**Crystals that contain tellurium: volume per atom and density**

For 12 crystals that contain tellurium, the table gives volume per atom and density. The values come from LDA calculations that I run in CP2K 2026.2. No calculation goes into the mean atomic mass. The formula fixes it.

| crystal | structure | volume per atom (Å³) | mean atomic mass (u) | density (g/cm³) |
|---|---|---|---|---|
| HgPb5TeSe5 | P3m1 | 33.22 | 147 | 7.3 |
| CdPbTe2 | R-3m | 29.22 | 144 | 8.2 |
| MgHg2Te2Se | P3m1 | 31.46 | 127 | 6.7 |
| Ga2Tl2Te3Se | Fmm2 | 27.99 | 126 | 7.5 |
| Sn2Pb2TeSeS2 | P4/mmm | 26.47 | 115 | 7.2 |
| Sn2Sb2Te3Se2 | Cm | 30.13 | 114 | 6.3 |
| Sb4Te3Se3 | Pm | 29.37 | 111 | 6.3 |
| ScBiTeSe2 | R3m | 26.55 | 108 | 6.7 |
| Cd3SiTe | Pmmm | 24.01 | 99 | 6.8 |
| Mo2TeSe3 | P-6m2 | 20.88 | 93 | 7.4 |
| Zn2TeSe | Pmc2_1 | 24.49 | 84 | 5.7 |
| Ga4TeSe2S | Cm | 24.30 | 75 | 5.1 |

On the whole, the mean atomic mass rises with the volume per atom: where the volume per atom is larger, the mean atomic mass tends to be higher too. Compare Sn2Sb2Te3Se2 with CdPbTe2. The volume per atom is 30.13 Å³ for Sn2Sb2Te3Se2 and 29.22 Å³ for CdPbTe2. The mean atomic mass is 114 u and 144 u. So Sn2Sb2Te3Se2 has the larger volume per atom and yet the lower mean atomic mass. The volume per atom hardly separates CdPbTe2 (29.22 Å³) from Sb4Te3Se3 (29.37 Å³), while the mean atomic mass does: 144 u for CdPbTe2, 111 u for Sb4Te3Se3.